Using SevenNet at the SevenNet-0+D3(BJ) level, we have calculated the formation energy, density and mean nearest-neighbour distance of 10 crystals of space group Cm. The results are collected in the table below.

```
crystal       formation energy (eV/atom)  density (g/cm³)  mean nearest-neighbour distance (Å)
Ga4GeSb2Te                       -0.0942             5.40                               2.5565
GaAlSb2                          -0.0943             4.86                               2.6593
Bi2Te2Se                         -0.2965             7.80                               3.0180
Sc2Sb2Te3Se3                     -0.8060             5.76                               2.7756
CdH2O2                           -1.1362             4.84                               1.2428
ZrTi3S8                          -1.3371             3.45                               2.3328
Hf3Se2S4                         -1.5883             6.84                               2.5566
YSc4InN6                         -1.6985             5.39                               2.2349
CaZn3O4                          -1.8036             4.67                               2.0140
ScAl2GaO6                        -2.8659             4.41                               1.8894
```

A higher density is, for the most part, accompanied by a larger mean nearest-neighbour distance. One exception is CdH2O2 relative to ZrTi3S8. The density is 4.84 g/cm³ for CdH2O2 and 3.45 g/cm³ for ZrTi3S8, but the mean nearest-neighbour distance of CdH2O2, 1.2428 Å, is smaller than the 2.3328 Å of ZrTi3S8.